**Net spin moment per atom, formation energy and volume per atom of crystals that contain ruthenium**

Calculated net spin moment per atom, formation energy and volume per atom for 12 crystals that contain ruthenium follow. Method: PBEsol, program: GPAW.

\begin{tabular}{lrrr}
\hline
crystal & net moment per atom (μB) & formation energy (eV/atom) & volume per atom (Å³) \\
\hline
PdRuSi (P-62m) & 0.077 & -0.42 & 13.762 \\
SrRuO3 (cubic perovskite) & 0.284 & -1.85 & 11.923 \\
Sr2RuBiO6 (Fm-3m) & 0.298 & -1.79 & 14.509 \\
BaRu2PbO6 (P4\_2/mcm) & 0.300 & -1.41 & 12.362 \\
HfRuPb2O6 (I4mm) & 0.200 & -1.78 & 13.054 \\
CoRu7 (Cmmm) & 0.663 & 0.53 & 13.497 \\
MnRu2BiO6 (R3) & 0.200 & -1.02 & 11.271 \\
AlNi2Ru (Heusler) & 0.268 & -0.14 & 12.037 \\
Co3RuSi4 (R3) & 0.105 & -0.66 & 11.312 \\
CoNiRu2 (P-6m2) & 0.205 & 0.14 & 11.977 \\
NbCoNiRu (Pmmm) & 0.213 & -0.22 & 12.642 \\
Co3Ni2Ru (Pmmm) & 0.956 & 0.09 & 10.998 \\
\hline
\end{tabular}

In this set, formation energy does not follow volume per atom in any clear way. The largest volume per atom in the table belongs to Sr2RuBiO6 (14.509 Å³), the smallest to Co3Ni2Ru (10.998 Å³).